# Table: density, formation energy and volume per atom for crystals that contain selenium

Below are the density, formation energy and volume per atom of 16 crystals that contain selenium. None of these numbers comes from experiment. They were all calculated in VASP at the PBE+D3(BJ) level.

| crystal | structure | density (g/cm³) | formation energy (eV/atom) | volume per atom (Å³) |
|---|---|---|---|---|
| TaWSeS3 | Pm | 7.96 | -0.9511 | 18.761 |
| Ta2Mo2Se3S5 | Pm | 6.92 | -0.9403 | 19.027 |
| NbMoSe2S2 | Cm | 6.05 | -0.9238 | 18.805 |
| Mo2SeS3 | P-6m2 | 5.69 | -0.9166 | 17.846 |
| Ta2W2Se5S3 | P3m1 | 8.59 | -0.8062 | 19.666 |
| TiSnSe2S2 | P2/m | 4.91 | -0.7824 | 21.917 |
| TiWMo2Se8 | P-6m2 | 7.29 | -0.7155 | 20.034 |
| TaSnSe4 | C2/m | 7.26 | -0.5609 | 23.449 |
| VSn3Se2S6 | P2/m | 4.77 | -0.5195 | 21.989 |
| Mo4Te3Se3S2 | Pm | 7.07 | -0.4763 | 20.902 |
| Pt5Se8S2 | C2/m | 9.55 | -0.3902 | 19.367 |
| VPtTe2Se2 | P2/m | 8.14 | -0.3369 | 22.417 |
| Bi2Sb4Te6Se3 | C2/m | 6.95 | -0.2283 | 30.395 |
| HgPbSe2 | P-6m2 | 6.95 | -0.1097 | 33.770 |
| P4Se5S | Cm | 4.44 | -0.0180 | 20.613 |
| Re2TeSe3 | Pmn2_1 | 10.16 | -0.0114 | 20.070 |

- A rough rule holds in this set. A higher formation energy tends to come with a larger volume per atom. Treat it as a tendency only.
- The trend does not hold for every pair. Compare Re2TeSe3 with TaSnSe4. The formation energy of Re2TeSe3 is -0.0114 eV/atom, that of TaSnSe4 is -0.5609 eV/atom. But the volume per atom of Re2TeSe3 is smaller, at 20.070 Å³ against 23.449 Å³.
- We see the same kind of exception for Pt5Se8S2 and TiSnSe2S2. The formation energy is higher for Pt5Se8S2 (-0.3902 eV/atom) than for TiSnSe2S2 (-0.7824 eV/atom). The volume per atom does not follow. It is smaller for Pt5Se8S2 (19.367 Å³) than for TiSnSe2S2 (21.917 Å³).
- In this table, 10 crystals contain sulfur. Their mean volume per atom is 19.889 Å³. The remaining crystals average 25.023 Å³.